The minimum direct gaps of 7 crystals of three elements were calculated with WC, using Elk 10.4.9, and are collected in the table. The crystal structures had been relaxed beforehand with PBEsol. The mean atomic mass requires no calculation, since it is fixed by the chemical formula.

```
crystal	structure	minimum direct gap (eV)	mean atomic mass (u)
BaSb2O6	P-31m	3.219	52.98
YNiBi	half-Heusler	0.738	118.86
BaLiAs	P-6m2	0.522	73.06
LiGaO2	R-3m	4.192	27.17
AlBN2	P-4m2	2.971	16.45
CsSnF3	cubic perovskite	1.408	61.72
K2AgBr3	P-3m1	2.392	70.96
```

A larger minimum direct gap generally goes with a lower mean atomic mass in this set. BaSb2O6 and AlBN2 run counter to this trend. The minimum direct gap is 3.219 eV for BaSb2O6 and 2.971 eV for AlBN2, whereas the mean atomic mass is 52.98 u and 16.45 u, so that the mean atomic mass of BaSb2O6 is higher despite its larger minimum direct gap.